### Computed density and mean nearest-neighbour distance of crystals of space group P3m1 that contain silver

We calculated density and mean nearest-neighbour distance for 15 crystals of space group P3m1 that contain silver. The method was PET-OMat-S, and the program was UPET 0.3.1.

```
crystal       density (g/cm³)  mean nearest-neighbour distance (Å)
Ag3Au7Sn2Bi3            12.01                                 2.86
Ag2AuSn                 11.00                                 2.92
In2NiAgAu               10.06                                 2.71
Ni4Ag5Sn3                9.53                                 2.67
Co3CuAg2                 9.37                                 2.56
Co2NiAg                  9.29                                 2.50
InAg                     8.47                                 2.97
In2Cu3Ag                 8.38                                 2.65
Ga2Cu3Ag                 8.36                                 2.62
Al2Cu3Ag                 6.92                                 2.60
CeZnAgAs2                6.86                                 2.71
InAgSO                   5.56                                 2.34
AlGaAg2S4                4.80                                 2.45
Cs5Ag3                   2.99                                 3.65
K5Ag3                    2.07                                 3.41
```

No clear pattern links the mean nearest-neighbour distance to the density in this set. The 3 crystals that contain gold have a mean density of 11.02 g/cm³. The others average 6.88 g/cm³.

The density ranges from 2.07 g/cm³ for K5Ag3 to 12.01 g/cm³ for Ag3Au7Sn2Bi3. The density increases steadily along Al2Cu3Ag 6.92 g/cm³, Ga2Cu3Ag 8.36 g/cm³, In2Cu3Ag 8.38 g/cm³. Only one element changes, going down its group.